Calculated formation energy and elastic constant C12 of crystals that contain tantalum

The following table gives formation energy and elastic constant C12 for each of 8 crystals that contain tantalum, as calculated at the PET-OMAD-S level in UPET.

| crystal | formation energy (eV/atom) | C12 (GPa) |
|---|---|---|
| TiTaVC3 (I4mm) | -0.73 | 213.04 |
| HfTa4WC6 (P3m1) | -0.62 | 178.06 |
| Ta2VN3 (P-6) | -1.22 | 224.93 |
| TaVN2 (P31m) | -1.23 | 218.51 |
| TaNb4C5 (R-3m) | -0.64 | 169.25 |
| ZrTaWC3 (P3m1) | -0.55 | 174.44 |
| Ti3Ta2Al11 (P4mm) | -0.35 | 93.23 |
| Ta3Ge (Pm-3n) | -0.22 | 108.85 |

There is a general tendency for the elastic constant C12 to be lower in crystals whose formation energy is higher. Not every pair follows the rule. For HfTa4WC6 the formation energy is -0.62 eV/atom and for TaNb4C5 it is -0.64 eV/atom, yet the elastic constant C12 of HfTa4WC6 (178.06 GPa) is higher than that of TaNb4C5 (169.25 GPa). The highest formation energy in the table belongs to Ta3Ge, at -0.22 eV/atom, and the lowest to TaVN2, at -1.23 eV/atom.